For 14 crystals of the WC type, density, lattice parameter c and mean nearest-neighbour distance were calculated with r2SCAN using VASP. The results are given below.

```
crystal  density (g/cm³)   c (Å)  mean nearest-neighbour distance (Å)
LiRh                6.97  4.3223                                 2.64
TaCo               13.61  4.1465                                 2.65
YNb                 6.37  5.2694                                 3.22
AgMo               10.38  4.9641                                 2.75
InPd               10.04  4.1971                                 2.79
CoPd               10.47  4.2342                                 2.62
MoAs                8.77  3.3266                                 2.55
TiTa               10.61  4.8472                                 2.92
TiTe                6.84  3.6382                                 2.80
TiC                 4.61  2.6912                                 2.21
ScN                 4.17  2.8229                                 2.28
RuRe               16.94  4.3380                                 2.68
InCu                8.42  4.1438                                 2.75
NiCu                9.30  4.1133                                 2.48
```

The largest lattice parameter c in the table belongs to YNb (5.2694 Å), the smallest to TiC (2.6912 Å). The data show a tendency for a larger lattice parameter c to go with a larger mean nearest-neighbour distance. The tendency does not hold for LiRh compared with TiTe. Although the lattice parameter c of LiRh is larger (4.3223 Å against 3.6382 Å), its mean nearest-neighbour distance, 2.64 Å, is smaller than the 2.80 Å of TiTe.